For 9 crystals of space group P4/nmm that contain germanium we calculated the lattice parameter a and formation energy with SevenNet-l3i5 in SevenNet, and the table collects those values. You get the mean atomic mass straight from the formula, so it isn't a calculated result.

```
crystal  a (Å)  mean atomic mass (u)  formation energy (eV/atom)
IrOsGe   3.799                   152                       0.060
Cu2Ge    3.737                    67                       0.034
NaAlGe   4.180                    41                      −0.211
MnAlGe   3.888                    52                      −0.239
PdIrGe   3.970                   124                      −0.270
NiIrGe   3.612                   108                      −0.275
NiPdGe   3.641                    79                      −0.473
TiPdGe   3.918                    76                      −0.503
HfGeTe   3.900                   126                      −0.671
```

Among these crystals, NaAlGe has the largest lattice parameter a, 4.180 Å, while NiIrGe has the smallest, 3.612 Å. So here the lattice parameter a doesn't follow the mean atomic mass in any obvious way.